So far I have finished 8 crystals of four elements. The table shows their Poisson's ratio, transverse speed of sound and minimum optical phonon frequency, all calculated with PET-OMAD-S in UPET 0.3.1.

```
crystal      structure  Poisson's ratio  transverse speed of sound (km/s)  min. optical phonon at Γ (cm⁻¹)
VBi2PO8            I-4            0.357                             2.457                               75
Li4Ag2PbBi         R3m            0.345                             1.429                               34
Al3PtRhIr         P4mm            0.334                             2.537                               65
Mg2Zn2Te3Se       Fmm2            0.329                             1.904                               52
TaNb2V2N5          R3m            0.323                             3.603                               91
MgCdGe2O6       Pmn2_1            0.278                             4.042                              107
ZrHf2Ti2N5        Imm2            0.260                             3.854                              124
SiGe3Sn2N8          Cm            0.226                             4.628                              128
```

I see a general tendency for a higher minimum optical phonon frequency to go with a higher transverse speed of sound. The trend does not hold for VBi2PO8 and Al3PtRhIr. Although the minimum optical phonon frequency of VBi2PO8 is higher (75 cm⁻¹ compared with 65 cm⁻¹), its transverse speed of sound of 2.457 km/s is lower than the 2.537 km/s of Al3PtRhIr. SiGe3Sn2N8 comes out with the highest minimum optical phonon frequency in the table, 128 cm⁻¹, while the lowest minimum optical phonon frequency, 34 cm⁻¹, belongs to Li4Ag2PbBi. The mean minimum optical phonon frequency differs between the two groups, at 114 cm⁻¹ for the 3 crystals that contain nitrogen and 67 cm⁻¹ for all others.